# Bulk modulus and volume per atom across crystals of three elements

I ran LDA calculations in VASP on 20 crystals of three elements, and the table below collects their bulk modulus and volume per atom. Mean atomic masses come from the chemical formulas and are not part of the computed results.

\begin{tabular}{lrrrr}
\hline
crystal & structure & mean atomic mass (u) & bulk modulus (GPa) & volume per atom (Å³) \\
\hline
ZnHg3Te4 & P-4m2 & 147.19 & 48.9 & 31.90 \\
Cd4Te3S & Pmm2 & 108.06 & 50.1 & 30.60 \\
MgZnTe2 & P-4m2 & 86.22 & 45.9 & 29.75 \\
Cd6SeS5 & P3m1 & 76.14 & 66.2 & 24.58 \\
LaSc3B & Pm-3m & 56.92 & 68.0 & 21.34 \\
Ga3As2P & I-4m2 & 65.00 & 79.7 & 21.23 \\
MgPtSb & half-Heusler & 113.72 & 109.1 & 20.20 \\
Na2PdC2 & P-3m1 & 35.28 & 54.7 & 17.01 \\
CuAgS & Cmcm & 67.83 & 63.2 & 16.97 \\
NaBiF4 & R-3m & 51.33 & 58.8 & 14.06 \\
Ga2NiRu & P4/mmm & 74.80 & 213.4 & 12.35 \\
LiCdN & half-Heusler & 44.45 & 108.9 & 12.05 \\
Zn4SeO7 & F-43m & 37.71 & 146.2 & 12.04 \\
TiSiC2 & P3m1 & 24.99 & 185.2 & 11.28 \\
MgSnO3 & R-3 & 38.20 & 167.1 & 11.02 \\
Mg2VO4 & spinel & 23.36 & 180.3 & 9.99 \\
SnSiO4 & Cmmm & 35.13 & 258.4 & 9.75 \\
AlCuO2 & P6\_3/mmc & 30.63 & 196.5 & 9.66 \\
LiCo2Si & Heusler & 38.22 & 204.8 & 9.62 \\
Mg3ZnO4 & Pm-3m & 25.29 & 183.5 & 9.13 \\
\hline
\end{tabular}

I see a tendency for a larger volume per atom to go with a lower bulk modulus. It is not without exceptions. Compare Ga2NiRu with Mg2VO4: Ga2NiRu has the larger volume per atom (12.35 Å³ versus 9.99 Å³), but a bulk modulus (213.4 GPa) that is higher than that of Mg2VO4 (180.3 GPa). A second exception: Ga3As2P has the larger volume per atom (21.23 Å³ against 14.06 Å³ for NaBiF4), yet its bulk modulus is higher (79.7 GPa against 58.8 GPa). SnSiO4 has the highest bulk modulus here (258.4 GPa), while MgZnTe2 has the lowest (45.9 GPa).